Calculated values of mean nearest-neighbour distance and elastic constant C13 are given below for 11 crystals of space group R3m that contain boron. All were obtained with PET-OMat-S in UPET. It should be kept in mind that some of these crystals are known only from calculations. Whether all of them can be made is not shown here.

\begin{tabular}{lrr}
\hline
crystal & mean nearest-neighbour distance (Å) & C13 (GPa) \\
\hline
GaB4PN4 & 1.629 & 89.8 \\
B4SbAsP2 & 2.017 & 42.5 \\
Ga5B2N7 & 1.788 & 91.5 \\
CuBS2 & 1.974 & 69.8 \\
B4AsPN2 & 1.710 & 83.8 \\
AlGa2BAs4 & 2.331 & 33.9 \\
Ga3InBBi5 & 2.701 & 23.7 \\
ScGe3B3 & 1.968 & 39.7 \\
InBSbAs & 2.335 & 31.9 \\
Li3Nb2Ir3B & 2.184 & 117.4 \\
AlGa2B2P5 & 2.146 & 51.9 \\
\hline
\end{tabular}

Crystals with a higher elastic constant C13 tend to have a smaller mean nearest-neighbour distance, though not without exceptions. An exception is seen for Li3Nb2Ir3B and ScGe3B3: Li3Nb2Ir3B has the higher elastic constant C13 of the two (117.4 GPa against 39.7 GPa), yet its mean nearest-neighbour distance is larger (2.184 Å against 1.968 Å).